We calculated the density and mean nearest-neighbour distance of 7 crystals of space group R3m that contain oxygen with PET-OMat-S, using UPET 0.3.1, and the results are collected in the table.

| crystal | density (g/cm³) | mean nearest-neighbour distance (Å) |
|---|---|---|
| Zr2WSiO8 | 2.69 | 1.82 |
| KBrO3 | 2.93 | 1.92 |
| Mg2Zn3O5 | 4.37 | 2.00 |
| TiBiO3 | 7.81 | 2.04 |
| Hf2WSiO8 | 3.65 | 1.81 |
| GaAgO2 | 7.16 | 2.06 |
| BiFeO3 | 7.69 | 2.01 |

The mean nearest-neighbour distance spans from 1.81 Å for Hf2WSiO8 up to 2.06 Å for GaAgO2. On the whole, crystals with a larger mean nearest-neighbour distance also have a higher density, though the pattern is not without exceptions. Zr2WSiO8 does not fit this tendency: its mean nearest-neighbour distance is larger than that of Hf2WSiO8 (1.82 Å against 1.81 Å), yet its density is lower (2.69 g/cm³ against 3.65 g/cm³). By mean nearest-neighbour distance alone, Mg2Zn3O5 (2.00 Å) and BiFeO3 (2.01 Å) are hard to tell apart. Their densities, 4.37 g/cm³ and 7.69 g/cm³, are clearly different.